# Films with (10-10) faces: electron affinity, ionisation energy and minimum direct gap

For 8 films with (10-10) faces, the electron affinity, ionisation energy and minimum direct gap given below were calculated at the WC level using GPAW. The crystal structures had been relaxed beforehand with PBEsol.

<table>
<tr><th>crystal</th><th>crystal structure</th><th>film</th><th>electron affinity (eV)</th><th>ionisation energy (eV)</th><th>minimum direct gap (eV)</th></tr>
<tr><td>SiO2(10-10)</td><td>P3_221</td><td>11.4 Å</td><td>4.8</td><td>7.41</td><td>2.6</td></tr>
<tr><td>ScAuO2(10-10)</td><td>P6_3/mmc</td><td>5.6 Å</td><td>3.0</td><td>5.46</td><td>2.5</td></tr>
<tr><td>CdTe(10-10)</td><td>wurtzite</td><td>4.0 Å</td><td>3.4</td><td>5.30</td><td>1.9</td></tr>
<tr><td>AlAs(10-10)</td><td>wurtzite</td><td>6.9 Å</td><td>3.9</td><td>5.42</td><td>1.7</td></tr>
<tr><td>ZnSe(10-10)</td><td>wurtzite</td><td>13.8 Å</td><td>4.1</td><td>5.68</td><td>1.6</td></tr>
<tr><td>BP(10-10)</td><td>wurtzite</td><td>13.8 Å</td><td>4.3</td><td>4.76</td><td>1.5</td></tr>
<tr><td>InSb(10-10)</td><td>wurtzite</td><td>11.9 Å</td><td>3.8</td><td>4.45</td><td>0.6</td></tr>
<tr><td>InAs(10-10)</td><td>wurtzite</td><td>14.9 Å</td><td>4.5</td><td>4.85</td><td>0.4</td></tr>
</table>

In general, the minimum direct gap is larger where the ionisation energy is higher, although the trend is not strict. The tendency does not hold for ZnSe(10-10) and CdTe(10-10). Although ZnSe(10-10) has a higher ionisation energy (5.68 eV, against 5.30 eV for CdTe(10-10)), its minimum direct gap of 1.6 eV is smaller than the 1.9 eV of CdTe(10-10). Of all entries, the minimum direct gap is largest for SiO2(10-10), at 2.6 eV, and smallest for InAs(10-10), at 0.4 eV.